**Calculated defect formation energy and maximum shift of a host atom of point defects in crystals that contain sulfur**

The table below lists the defect formation energy and maximum shift of a host atom of 8 point defects in crystals that contain sulfur, as calculated with PET-OMAD-S in UPET 0.3.1.

```
crystal      crystal structure                                                                       defect  defect formation energy (eV)  max. shift of a host atom (Å)
Zn4TeSe2S                P-42m                                            Zn interstitial, cell of 33 atoms                           2.3                          0.098
ZnS                     P6_3mc                                    S vacancy (site 1 of 3), cell of 35 atoms                           2.0                          0.602
ZnCdSeS                     Cm                                            Zn interstitial, cell of 37 atoms                           1.9                          0.093
MgCd3S4                   Amm2                                            Mg interstitial, cell of 33 atoms                           1.5                          1.283
Zn5Cd5Te8S2                 Cm                                            Zn interstitial, cell of 41 atoms                           1.2                          1.113
MgZn2SeS2                 P3m1  Mg interstitial, +1.5% biaxial strain in the (0001) plane, cell of 25 atoms                           1.2                          2.547
NaS                   P6_3/mmc                                   Na vacancy (site 2 of 2), cell of 31 atoms                           0.4                          0.159
Hf2S                  P6_3/mmc                                             N interstitial, cell of 25 atoms                          -3.9                          0.085
```

- No consistent relation between the maximum shift of a host atom and the defect formation energy can be seen in these data.
- The 5 crystals that contain zinc have a mean defect formation energy of 1.7 eV, against -0.7 eV for the remaining entries.
- With 2.3 eV, the Zn interstitial in Zn4TeSe2S shows the highest defect formation energy of the set, while the N interstitial in Hf2S, with -3.9 eV, shows the lowest.

The defects are neutral, and their energies refer to atoms exchanged with the pure elements.